Calculated mean nearest-neighbour distance and surface energy across films that contain aluminium

For 18 films that contain aluminium, we calculate the mean nearest-neighbour distance and surface energy with PBEsol, running the calculations in GPAW 26.7.0, and collect the results in the table below.

```
crystal            crystal structure    film  mean nearest-neighbour distance (Å)  surface energy (J/m²)
YAlSi(110)                      Cmcm  14.8 Å                               2.7056                   1.59
AlGa4As5(11-20)                  R3m   4.0 Å                               2.4089                   0.58
AlAs(110)                zinc blende  12.0 Å                               2.4452                   0.81
AlRu(110)                  CsCl type  10.5 Å                               2.5680                   2.53
InAlN2(11-20)                   P3m1   6.6 Å                               1.9065                   1.54
Al3AsP2(11-20)                  P3m1   3.9 Å                               2.3196                   0.75
MgAl2Cu(001)                    Cmcm  10.6 Å                               2.5253                   1.58
ScAlIn2As4(11-20)               P3m1   8.4 Å                               2.5377                   0.58
Al2Cu(101)                    I4/mcm   9.4 Å                               2.4987                   1.33
AlGa2Sb2As(100)                 Imm2   8.5 Å                               2.5497                   0.61
AlInTeC(11-20)                   R3m   3.9 Å                               2.1225                   0.64
NbAl3(100)                    I4/mmm   5.7 Å                               2.6963                   2.20
YAl2Ge2(11-20)                 P-3m1   8.5 Å                               2.6103                   1.10
Al3InCu2(110)                   Fmm2   8.6 Å                               2.5154                   1.06
Nb2AlC(11-20)               P6_3/mmc   7.7 Å                               2.2768                   2.91
Al6Ag(100)                      C2/m   4.3 Å                               2.7201                   1.16
Al2CoPt(010)                  Pmc2_1  15.5 Å                               2.4248                   2.17
AlNi2Cu(110)                    Pmm2   8.3 Å                               2.4318                   1.65
```

On average, the surface energy comes to 0.67 J/m² for the 5 crystals that contain arsenic and to 1.65 J/m² for the rest. This set of crystals reveals no clear connection between the surface energy and the mean nearest-neighbour distance.